The mean nearest-neighbour distance and formation energy of crystals of space group P6_3/mmc

Using Quantum ESPRESSO 7.5 and PBEsol, I worked out the mean nearest-neighbour distance and formation energy of 13 crystals of space group P6_3/mmc. The results are gathered in the table.

| crystal | mean nearest-neighbour distance (Å) | formation energy (eV/atom) |
|---|---|---|
| BaTiO3 | 2.1441 | −3.0558 |
| ScN | 2.1306 | −1.9660 |
| NaLiS2 | 2.4245 | −0.9072 |
| BaAgP | 2.8349 | −0.7726 |
| CaHgAs | 2.9324 | −0.5763 |
| KZnP | 2.6956 | −0.4491 |
| Ti2Ga | 2.6205 | −0.4475 |
| ZrOs2 | 2.6959 | −0.3734 |
| K2AgAs | 3.0370 | −0.2488 |
| Li2HgPb | 2.8730 | −0.2301 |
| InCu2 | 2.5606 | 0.0639 |
| AlW3C2 | 2.2269 | 0.0909 |
| RuGe | 2.4001 | 0.2885 |

There is no obvious pattern connecting the formation energy with the mean nearest-neighbour distance in this set. If I sort the table by mean nearest-neighbour distance, K2AgAs comes out on top at 3.0370 Å and ScN at the bottom at 2.1306 Å.